This table holds calculated entropy at 298 K and volume per atom for 6 crystals that contain aluminium. The method is PBEsol, and the program is VASP.

| crystal | entropy at 298 K (J/(K·mol of atoms)) | volume per atom (Å³) |
|---|---|---|
| Ti3AlN4 (Pm-3m) | 14.5 | 9.14 |
| Be2AlRh3 (P-3m1) | 22.8 | 11.41 |
| TiTaAl2 (Pmmm) | 26.8 | 16.04 |
| LuAl2 (cubic Laves) | 30.4 | 18.86 |
| Al2GaP3 (P3m1) | 23.0 | 20.35 |
| Al2GaSb2As (I-4m2) | 33.4 | 26.84 |

The volume per atom ranges from 9.14 Å³ for Ti3AlN4 up to 26.84 Å³ for Al2GaSb2As. Crystals with a higher entropy at 298 K mostly have a larger volume per atom too. TiTaAl2 and Al2GaP3 go against this. TiTaAl2 has the higher entropy at 298 K, 26.8 J/(K·mol of atoms) to 23.0 J/(K·mol of atoms), while its volume per atom of 16.04 Å³ is smaller than the 20.35 Å³ of Al2GaP3. Be2AlRh3 and Al2GaP3 have nearly the same entropy at 298 K, 22.8 J/(K·mol of atoms) and 23.0 J/(K·mol of atoms), but clearly different volumes per atom: 11.41 Å³ against 20.35 Å³.